# Table of maximum atomic spin moment and gap between filled and empty levels: point defects in crystals that contain silicon

This table holds the maximum atomic spin moment and gap between filled and empty levels of 19 point defects in crystals that contain silicon. All values were computed in VASP at the PBEsol level. Structural relaxation was done first, with PBE, and the calculations here were run on the resulting structures.

| crystal | crystal structure | defect | max. spin moment of an atom (μB) | gap between filled and empty levels (eV) |
|---|---|---|---|---|
| SiGe | wurtzite | Ge vacancy, cell of 47 atoms | 0.00 | 0.000 |
| Si2GeN4 | Pm | Ge vacancy (site 2 of 2), cell of 27 atoms | 0.64 | 0.000 |
| Si3GeO8 | Immm | Sb-doped, cell of 48 atoms | 0.29 | 0.000 |
| Ru4Si3Ge | R3 | Co-doped, cell of 32 atoms | 0.69 | 0.000 |
| Hf2SiSnO8 | I-4m2 | B-doped, cell of 48 atoms | 0.10 | 0.000 |
| MgSiO3 | Imm2 | B-doped, cell of 30 atoms | 0.14 | 0.000 |
| TiSiO4 | C2 | 12.5% F | 0.46 | 0.000 |
| Ge2SiN4 | R3m | Ge vacancy (6-fold site), cell of 27 atoms | 0.47 | 0.000 |
| Si4GeSnN8 | Pm | Si vacancy (site 1 of 4), cell of 27 atoms | 0.58 | 0.000 |
| Si11Ge | Cm | Si vacancy (site 1 of 11), cell of 35 atoms | 0.00 | 0.000 |
| YScSi2O7 | C2 | Ga-doped, cell of 33 atoms | 0.30 | 0.000 |
| SiSnC2 | P3m1 | 16.7% Bi | 0.36 | 0.083 |
| Y2Si3N4O3 | P-42_1m | B-doped, cell of 48 atoms | 0.14 | 0.115 |
| Si3SnO8 | Immm | Ag-doped, cell of 48 atoms | 0.38 | 0.205 |
| Si3N4 | I-43d | Si-on-N antisite, cell of 28 atoms | 0.23 | 0.265 |
| HfSiO4 | I4_1/amd | As-doped, cell of 36 atoms | 0.36 | 0.405 |
| SnSiO4 | C222_1 | F-doped, cell of 24 atoms | 0.41 | 0.540 |
| Si5GeN8 | I-4 | C-doped, cell of 28 atoms | 0.35 | 0.761 |
| Si2N2O | Cmc2_1 | Ge-doped, cell of 40 atoms | 0.35 | 0.830 |

The maximum atomic spin moments do not follow the gaps between filled and empty levels in any clear way in these data.